A table of elastic constant C11 and maximum zone-centre phonon frequency without LO shift for crystals of space group P4/mmm that contain selenium

This table summarizes elastic constant C11 and maximum zone-centre phonon frequency without LO shift of 9 crystals of space group P4/mmm that contain selenium, as computed at the MACE-MPA-0 level with MACE 0.3.16.

| crystal | C11 (GPa) | max. phonon at Γ, no LO shift (cm⁻¹) |
|---|---|---|
| GaCuTeSe | 98 | 121 |
| Ge4Te3Se | 93 | 156 |
| YPbPSe | 105 | 170 |
| Ba2ZrSnSe6 | 82 | 183 |
| CaCu2PbSe4 | 72 | 200 |
| BaLi4Se2I2 | 42 | 374 |
| SrLi4Se2I2 | 39 | 403 |
| Ba3ZnP2Se | 65 | 416 |
| CaLi4Se2I2 | 34 | 425 |

We find the lowest maximum zone-centre phonon frequency without LO shift for GaCuTeSe, 121 cm⁻¹, and the highest for CaLi4Se2I2, 425 cm⁻¹. Where the maximum zone-centre phonon frequency without LO shift is higher, the elastic constant C11 is usually lower. Compared with GaCuTeSe, YPbPSe has a higher maximum zone-centre phonon frequency without LO shift (170 cm⁻¹ versus 121 cm⁻¹) and yet a higher elastic constant C11 (105 GPa versus 98 GPa). Down the group in the series CaLi4Se2I2 425 cm⁻¹, SrLi4Se2I2 403 cm⁻¹, BaLi4Se2I2 374 cm⁻¹, maximum zone-centre phonon frequency without LO shift falls at each step.